**Calculated work function and surface energy for films that contain nickel**

Table lists 15 films that contain nickel with work function and surface energy, calculated with PBE in Quantum ESPRESSO.

| crystal | crystal structure | film | work function (eV) | surface energy (J/m²) |
|---|---|---|---|---|
| Ni3P2Cl2(010) | C2/m | 7.9 Å | 5.437 | 0.3 |
| NiAuSb2(11-20) | P-3m1 | 6.3 Å | 4.658 | 0.7 |
| NiRuGe2(110) | P4/mmm | 6.5 Å | 4.554 | 0.8 |
| NiAuSn2(10-10) | P-3m1 | 10.8 Å | 4.322 | 0.8 |
| LiNiP(100) | P4/nmm | 7.5 Å | 4.344 | 0.9 |
| Ni3Sn4(110) | C2/m | 11.6 Å | 4.377 | 1.0 |
| LaNiBN(100) | P4/nmm | 3.8 Å | 2.765 | 1.4 |
| AlNiCu2(11-20) | P3m1 | 5.3 Å | 4.273 | 1.5 |
| Ni2Ge(001) | Pnma | 14.5 Å | 4.491 | 1.6 |
| Zr2Ni(101) | I4/mcm | 6.1 Å | 3.570 | 1.7 |
| Co3NiCu2(100) | C2/m | 6.2 Å | 4.984 | 1.8 |
| Ni2Rh3(100) | C2/m | 7.5 Å | 4.803 | 2.1 |
| Co3NiSi4(100) | P2_1 | 8.9 Å | 4.791 | 2.2 |
| Ni2Cu3(001) | C2/m | 8.0 Å | 4.463 | 2.3 |
| Ta4NiRu(100) | I422 | 9.4 Å | 4.008 | 2.7 |

Ta4NiRu(100) has the highest surface energy in the table, 2.7 J/m². Ni3P2Cl2(010) has the lowest, 0.3 J/m². In this set, surface energy does not follow work function in any clear way. Pair Ni3Sn4(110)/Ni2Cu3(001). Work function: 4.377 eV/4.463 eV, nearly equal. Surface energy: 1.0 J/m²/2.3 J/m², clearly apart.